For 9 crystals of four elements, we calculated the formation energy and volume per atom. The calculations used PBEsol and were carried out in Quantum ESPRESSO.

| crystal | formation energy (eV/atom) | volume per atom (Å³) |
|---|---|---|
| Hf2Ti3NbN6 (C2/m) | −1.819 | 10.262 |
| Zr2HfGeO8 (Amm2) | −2.986 | 10.850 |
| MgSi2GeN4 (I-4) | −0.757 | 11.384 |
| Ca2TiReO6 (Fm-3m) | −2.641 | 11.532 |
| AlNiCuRh (Pmm2) | −0.261 | 12.223 |
| AlIrWMo (Pmmm) | −0.255 | 14.640 |
| ZrHf2TiSi4 (Pmm2) | −0.563 | 16.614 |
| GeBiSbSe4 (I-4m2) | −0.197 | 25.979 |
| Cu2SnPbTe4 (I-4) | −0.032 | 31.984 |

Of all the crystals here, Cu2SnPbTe4 has the highest formation energy, at −0.032 eV/atom. Zr2HfGeO8 has the lowest, at −2.986 eV/atom. Crystals with a larger volume per atom tend to have a higher formation energy as well. The tendency does not hold for Zr2HfGeO8 and Hf2Ti3NbN6. Of the two, Zr2HfGeO8 has the larger volume per atom, at 10.850 Å³ compared with 10.262 Å³. But its formation energy of −2.986 eV/atom is lower than the −1.819 eV/atom of Hf2Ti3NbN6. The volume per atom of MgSi2GeN4 is 11.384 Å³, and that of Ca2TiReO6 is 11.532 Å³. These are nearly the same. The formation energy, −0.757 eV/atom against −2.641 eV/atom, is clearly not.